### Net spin moment per atom and volume per atom of crystals that contain vanadium

For 9 crystals that contain vanadium, the net spin moment per atom and volume per atom listed here come from calculations with PBE, carried out in Quantum ESPRESSO. The calculations leave aside whether these crystals can all be synthesised, and indeed some of them are known only on paper.

```
crystal    structure  net moment per atom (μB)  volume per atom (Å³)
V2ZnO4      I4_1/amd                      0.00                10.660
VWO4          Pmn2_1                      0.30                10.789
Zr3VN4         Pm-3m                      0.00                11.550
NbV2Zn          Ama2                      0.07                14.803
Zr3VN           Cmcm                      0.45                17.315
Ti2NbVS8        Pmmm                      0.09                19.513
VInSnC          P3m1                      0.16                19.979
RbVCl3      P6_3/mmc                      0.60                27.622
V2CuAuTe4      P-6m2                      0.52                28.044
```

As a rule, crystals with a larger net spin moment per atom here also have a larger volume per atom, though the pattern is not without exceptions. The comparison between VWO4 and NbV2Zn breaks the pattern. The net spin moment per atom is 0.30 μB for VWO4 and 0.07 μB for NbV2Zn, but the volume per atom of VWO4, 10.789 Å³, is smaller than the 14.803 Å³ found for NbV2Zn.